# The shear modulus and transverse speed of sound of crystals of two elements, as calculated

The table lists shear modulus and transverse speed of sound for 17 crystals of two elements. I calculated every value with EAM, running LAMMPS.

```
crystal,shear modulus (GPa),transverse speed of sound (km/s)
Ag2Mo (Immm),34,1.834
CoAu4 (I4/m),36,1.429
Fe4Ni (Fmmm),54,2.578
FeCo7 (Pmm2),60,2.634
AlPt3 (Cu3Au type),61,1.895
Ni3Pd (Cu3Au type),63,2.533
PdPt3 (R-3m),63,1.815
Pd2Pt3 (C2/m),65,1.909
Ni4Pt (R-3m),67,2.341
CuPt8 (I4/mmm),72,1.875
Ni5Cu3 (R-3m),79,2.970
Ti2Mo5 (C2/m),96,3.368
W3Mo5 (P2/m),135,3.163
CoW7 (Cmmm),136,2.751
W3Mo4 (C2/m),137,3.133
WMo (P4/mmm),139,3.073
WMo (Cmmm),140,3.091
```

- Broadly speaking, a crystal with a higher shear modulus also has a higher transverse speed of sound, but the pattern is not strict.
- Against this, CuPt8 has a higher shear modulus than FeCo7 (72 GPa against 60 GPa), while its transverse speed of sound is lower: 1.875 km/s against 2.634 km/s.
- On average, the shear modulus is 137 GPa for the 5 crystals that contain tungsten and 62 GPa for the others.